**Computed surface energy and density of states near the Fermi level of selected films that contain zirconium**

This table collects calculated surface energy and density of states near the Fermi level for 13 films that contain zirconium. All values come from PBE calculations carried out in Quantum ESPRESSO 7.5.

| crystal | crystal structure | film | surface energy (J/m²) | DOS within 0.2 eV of the Fermi level (states/eV per atom) |
|---|---|---|---|---|
| ZrN(110) | rock salt | 16.3 Å | 2.558 | 0.4 |
| ZrNbC2(11-20) | R-3m | 4.9 Å | 3.232 | 0.5 |
| ZrTi4N5(001) | I4/m | 8.7 Å | 1.248 | 0.5 |
| ZrNi(010) | Cmcm | 20.0 Å | 1.578 | 0.9 |
| ZrS(110) | P4/nmm | 5.1 Å | 0.488 | 0.6 |
| ZrTiN2(100) | Pmmn | 7.7 Å | 2.352 | 0.4 |
| ZrTa4C5(010) | Immm | 6.8 Å | 1.511 | 0.3 |
| ZrBrCl(100) | P4/nmm | 7.0 Å | 0.059 | 0.8 |
| Zr2CN(10-10) | R-3m | 4.7 Å | 3.095 | 0.6 |
| ZrNbZn2(010) | Amm2 | 7.9 Å | 1.604 | 1.2 |
| ZrHf5N6(100) | C2/m | 4.8 Å | 2.814 | 0.7 |
| Zr3Ti2N5(100) | C2/m | 14.2 Å | 1.685 | 0.5 |
| ZrTiC2(110) | P4/mmm | 6.8 Å | 1.513 | 0.3 |

The surface energy is highest for ZrNbC2(11-20) and lowest for ZrBrCl(100), the two values being 3.232 J/m² and 0.059 J/m². The values give no sign of a systematic link between the density of states near the Fermi level and the surface energy.